For 8 point defects in crystals that contain selenium I computed the maximum gap near the Fermi level, maximum shift of a host atom and outward shift of the neighbours with PBEsol in the unnamed code, and the results are collected in the table below.

```
crystal,crystal structure,defect,max. gap near the Fermi level (eV),max. shift of a host atom (Å),mean outward shift of neighbours (Å)
In2Cu2SeS3,C2,"S vacancy (site 1 of 2), cell of 31 atoms",0.4,0.6,0.090
Bi2Sb2Te5Se,–,"Bi vacancy (next to 1 Se and 5 Te), sheet, cell of 19 atoms",0.5,1.9,0.001
AlGaCu2Se4,I-4,"Cu vacancy (site 1 of 2), cell of 39 atoms",0.7,0.1,-0.119
TaNbWSe4S2,–,"S vacancy (next to 2 Ta and 1 W), sheet, cell of 26 atoms",1.0,0.1,-0.052
Ga2Se2S,Imm2,"Se-on-S antisite, cell of 45 atoms",1.1,0.1,0.042
GeSe2,Fdd2,"Se vacancy (site 2 of 3), cell of 35 atoms",1.2,1.0,-0.332
MgZn4SeS4,R3m,"S vacancy (site 1 of 4), cell of 29 atoms",1.5,0.5,-0.322
Zn2BeTeSe2,P3m1,"Te vacancy, cell of 23 atoms",1.5,1.4,-0.129
```

The maximum gap near the Fermi level and the outward shift of the neighbours broadly run against each other here: where the first is larger, the second is usually smaller. This does not hold for the Se-on-S antisite in Ga2Se2S and the Cu vacancy in AlGaCu2Se4: the maximum gap near the Fermi level of the Se-on-S antisite in Ga2Se2S is larger (1.1 eV compared with 0.7 eV), but its outward shift of the neighbours is larger, 0.042 Å against -0.119 Å.